# Calculated electron affinity, minimum direct gap and ionisation energy, films that contain oxygen

9 films that contain oxygen, each with its electron affinity, minimum direct gap and ionisation energy. The numbers come from my HSEsol calculations in the unnamed code. Before computing the values, I relaxed the structures with PBEsol.

| crystal | crystal structure | film | electron affinity (eV) | minimum direct gap (eV) | ionisation energy (eV) |
|---|---|---|---|---|---|
| WTeO6(10-10) | R-3 | 7.3 Å | 6.65 | 2.437 | 9.09 |
| NbAlO4(010) | Pnc2 | 11.5 Å | 3.94 | 4.541 | 8.41 |
| ZrO2(001) | Pnma | 19.4 Å | 1.80 | 5.451 | 7.16 |
| InAgO2(11-20) | R-3m | 6.6 Å | 4.19 | 1.745 | 5.94 |
| Mg3ZnO4(11-20) | R-3m | 6.0 Å | 2.73 | 2.964 | 5.69 |
| In2Ag3BiO6(010) | C2/m | 15.3 Å | 3.10 | 2.656 | 5.61 |
| MgO(110) | rock salt | 11.9 Å | 2.02 | 3.541 | 5.56 |
| BaSrZn2S2O2(010) | Amm2 | 7.7 Å | 2.15 | 3.183 | 5.33 |
| CuScO2(11-20) | P6_3/mmc | 8.0 Å | 1.44 | 3.416 | 4.85 |

Of all entries, ZrO2(001) has the largest minimum direct gap (5.451 eV) and InAgO2(11-20) the smallest (1.745 eV). Crystals with a larger electron affinity mostly have a smaller minimum direct gap. NbAlO4(010) and BaSrZn2S2O2(010) go against this. NbAlO4(010) has the larger electron affinity (3.94 eV against 2.15 eV), yet its minimum direct gap is larger: 4.541 eV against 3.183 eV.